Below are 10 point defects in crystals that contain sulfur with their substitution energy and distance to the site's neighbours. All values were calculated with MACE-MPA-0 using MACE 0.3.16.

| crystal | crystal structure | defect | substitution energy (eV) | mean distance to neighbours (Å) |
|---|---|---|---|---|
| CuAsS | Pnma | Mn-doped, cell of 24 atoms | 0.007 | 2.4241 |
| GaInSeS | – | Cd-doped, sheet, cell of 36 atoms | 0.412 | 2.5945 |
| Ti3SeS2 | P-6m2 | Hf-doped, cell of 24 atoms | 0.116 | 2.5967 |
| HfSO | P2_13 | Cl-doped, cell of 24 atoms | -0.025 | 2.9029 |
| AlInS3 | R3c | Ge-doped, cell of 30 atoms | 1.124 | 2.5492 |
| CdHgS2 | R3m | Se-doped, cell of 28 atoms | -0.020 | 2.6840 |
| Zn2CdSeS2 | P3m1 | Al-doped, cell of 24 atoms | 0.065 | 2.3693 |
| ZnS | R3m | Se-doped, cell of 40 atoms | 0.266 | 2.4422 |
| Sn4Se7S | – | Sb-doped, sheet, cell of 36 atoms | 1.357 | 2.9274 |
| WSBr | F-43m | Re-doped, cell of 24 atoms | 0.399 | 2.3699 |

No clear link between the distance to the site's neighbours and the substitution energy appears in these data. Of all the entries, Sb-doped Sn4Se7S has the highest substitution energy, at 1.357 eV. The lowest substitution energy, -0.025 eV, is found for Cl-doped HfSO. The pure elements serve as the reservoir for exchanged atoms, and all defects are neutral.